## Computed work function and mean nearest-neighbour distance for films that contain indium

Using the unnamed code at the LDA level, I obtained the work function and mean nearest-neighbour distance for 9 films that contain indium, as tabulated below.

| crystal | crystal structure | film | work function (eV) | mean nearest-neighbour distance (Å) |
|---|---|---|---|---|
| GaInSbAs(11-20) | R3m | 6.4 Å | 5.0 | 2.544 |
| Al3GaIn2As6(100) | C2/m | 13.6 Å | 4.6 | 2.572 |
| In3Sb2N(110) | – | 14 Å, N at the surface | 4.8 | 2.492 |
| Mg2Al3In(11-20) | – | 9 Å, In at the surface | 4.3 | 2.832 |
| Al3In2(111) | – | 12 Å, In at the surface | 4.0 | 2.835 |
| Ti2InAg(110) | P4mm | 9.3 Å | 4.4 | 2.671 |
| Al2InBSb4(11-20) | R3m | 6.3 Å | 4.6 | 2.452 |
| GaIn3Te4(100) | I-42m | 16.4 Å | 4.7 | 2.832 |
| InMo3Se3(0001) | P6_3/m | 4.5 Å | 4.8 | 2.548 |

Crystals with a larger work function tend to have a smaller mean nearest-neighbour distance. Compare InMo3Se3(0001) and Al2InBSb4(11-20). The work function of InMo3Se3(0001) is larger (4.8 eV against 4.6 eV), but its mean nearest-neighbour distance is larger (2.548 Å against 2.452 Å), contrary to the tendency. The 4 crystals that contain aluminium have a mean work function of 4.4 eV, against 4.7 eV for the rest.